Using r2SCAN in the unnamed plane-wave code, we computed the change in volume per atom, gap between filled and empty levels and distance to the site's neighbours of 8 calcium-doped crystals. The table summarizes these results.

```
crystal	crystal structure	defect	change in volume (%)	gap between filled and empty levels (eV)	mean distance to neighbours (Å)
La2MgMnO6	R-3	Ca-doped, cell of 40 atoms	2.9	2.72	2.18
ZnTe	wurtzite	Ca-doped, cell of 36 atoms	2.7	1.78	2.97
MgSnAsP	I2_12_12_1	Ca-doped, cell of 40 atoms	1.5	1.36	2.79
Mg2Ge	antifluorite	Ca-doped, cell of 24 atoms	2.7	0.57	2.84
YScInN3	P3m1	Ca-doped, cell of 36 atoms	-0.1	0.00	2.42
YP5	P2_1/m	Ca-doped, cell of 36 atoms	0.4	0.00	3.04
Na2PS3	C2/m	Ca-doped, cell of 36 atoms	1.0	0.00	2.85
Na2Ge3P3	C2/m	Ca-doped, cell of 32 atoms	-0.3	0.00	3.35
```

The 3 crystals that contain magnesium have a mean gap between filled and empty levels of 1.55 eV. The remaining crystals average 0.36 eV. In most cases, the crystals with a larger gap between filled and empty levels also have a larger change in volume per atom. Ca-doped MgSnAsP and Ca-doped Mg2Ge run against this trend. Ca-doped MgSnAsP has the larger gap between filled and empty levels (1.36 eV against 0.57 eV). Yet its change in volume per atom is smaller (1.5 % against 2.7 %).